Below are the formation energy and bulk modulus of 10 crystals that contain silicon. None of these numbers are measured. They come from MACE-MPA-0 calculations done in MACE 0.3.16.

```json
[
  {"crystal": "TiVCo2Si2 (Pmn2_1)", "formation energy (eV/atom)": -0.726, "bulk modulus (GPa)": 191.7},
  {"crystal": "Co2NiRuSi8 (Pmm2)", "formation energy (eV/atom)": -0.421, "bulk modulus (GPa)": 177.0},
  {"crystal": "YRe2SiB (Cmcm)", "formation energy (eV/atom)": -0.484, "bulk modulus (GPa)": 171.8},
  {"crystal": "PtRuSiGe (Pmc2_1)", "formation energy (eV/atom)": -0.510, "bulk modulus (GPa)": 162.1},
  {"crystal": "Zr2HfNiSi4 (Pm)", "formation energy (eV/atom)": -0.636, "bulk modulus (GPa)": 128.7},
  {"crystal": "Ti2SiC (Pmm2)", "formation energy (eV/atom)": -0.324, "bulk modulus (GPa)": 124.4},
  {"crystal": "Si8GeSn2C5 (Cm)", "formation energy (eV/atom)": 0.400, "bulk modulus (GPa)": 87.2},
  {"crystal": "Si4Ge3Sn2Pb2C5 (Pm)", "formation energy (eV/atom)": 0.523, "bulk modulus (GPa)": 80.1},
  {"crystal": "Si6SnPb (P-42m)", "formation energy (eV/atom)": 0.206, "bulk modulus (GPa)": 64.8},
  {"crystal": "Al6SiGe (P-6m2)", "formation energy (eV/atom)": 0.114, "bulk modulus (GPa)": 64.3}
]
```

Crystals with a higher formation energy tend to have a lower bulk modulus, though this is a tendency rather than a strict rule. An example that does not fit is Co2NiRuSi8 against Zr2HfNiSi4: -0.421 eV/atom against -0.636 eV/atom in formation energy, but 177.0 GPa against 128.7 GPa in bulk modulus, so the bulk modulus of Co2NiRuSi8 is higher. Likewise, Si8GeSn2C5 has a higher formation energy than Al6SiGe (0.400 eV/atom and 0.114 eV/atom), while the bulk modulus of Si8GeSn2C5, 87.2 GPa, is higher than the 64.3 GPa found for Al6SiGe. At the top end of the formation energy column sits Si4Ge3Sn2Pb2C5 with 0.523 eV/atom. At the bottom end sits TiVCo2Si2 with -0.726 eV/atom. Splitting the table helps here: the 3 crystals that contain tin average 0.376 eV/atom in formation energy, the others -0.427 eV/atom.